Results for crystals that contain germanium: bulk modulus and density

Calculations with PBEsol in the unnamed plane-wave code give the bulk modulus and density of 18 crystals that contain germanium, collected in the table.

| crystal | structure | bulk modulus (GPa) | density (g/cm³) |
|---|---|---|---|
| Pt6SiGe2 | P-6 | 213.6 | 16.6 |
| Zr3Mn3Ir3SiGe2 | Imm2 | 221.9 | 11.4 |
| ThGeSe | I4/mmm | 99.3 | 9.1 |
| TaV2Ge6 | C222 | 154.8 | 9.0 |
| VMoGe4 | Cmme | 164.1 | 8.3 |
| Co2SiGe | P2_1 | 211.1 | 8.1 |
| BaCuGe3 | Fmm2 | 70.1 | 6.8 |
| ZrHfGe2O8 | C2/m | 147.0 | 6.6 |
| GeSn4C3 | P-43m | 101.0 | 6.5 |
| GeSn | P2_1 | 47.1 | 6.4 |
| Fe2Si3Ge | I4mm | 180.1 | 5.9 |
| Si3Ge4Pb | R3m | 63.7 | 5.1 |
| SiGe7 | P-43m | 71.0 | 5.0 |
| Cd2SiGeAs2P2 | C2 | 70.3 | 4.9 |
| Sr6GeSnO2 | Pmma | 49.8 | 4.8 |
| Li4Cd2SiGeO8 | Pm | 83.1 | 4.4 |
| LiScGe | P6_3mc | 73.3 | 4.1 |
| Al2GeSe | I-42d | 60.2 | 3.6 |

A higher density mostly goes with a higher bulk modulus. Compared with LiScGe, GeSn has a higher density, 6.4 g/cm³ against 4.1 g/cm³, and nevertheless a lower bulk modulus, 47.1 GPa against 73.3 GPa. The density spans from 3.6 g/cm³ for Al2GeSe to 16.6 g/cm³ for Pt6SiGe2.